For 6 crystals that contain oxygen we compute the minimum direct gap, effective electron mass and effective hole mass with LDA in FLEUR. The table gives the values. A relaxation with PBEsol precedes these calculations and fixes the structures. The formula fixes the mean atomic mass, so this column is not a calculated result.

```
crystal         minimum direct gap (eV)  mean atomic mass (u)  electron mass (mₑ)  hole mass (mₑ)
AlGaIn2O6 (R3)                      2.2                  42.2                0.23             1.7
ZnAlInO4 (R3m)                      1.9                  38.7                0.26             2.2
SnTeO4 (Cmmm)                       1.8                  51.7                0.44             0.6
KTlO (C2/m)                         1.7                  86.5                0.38             1.5
Na2BiSbO6 (R3)                      0.7                  47.3                0.69             4.3
LiCoSeO (R3m)                       0.6                  40.2                1.87             3.3
```

The effective electron mass and the minimum direct gap tend to run in opposite directions: where the effective electron mass is larger, the minimum direct gap is usually smaller. SnTeO4 departs from this tendency. Its effective electron mass is larger than that of KTlO (0.44 mₑ against 0.38 mₑ), but its minimum direct gap is larger (1.8 eV against 1.7 eV). The largest value of the minimum direct gap belongs to AlGaIn2O6 (2.2 eV) and the smallest to LiCoSeO (0.6 eV).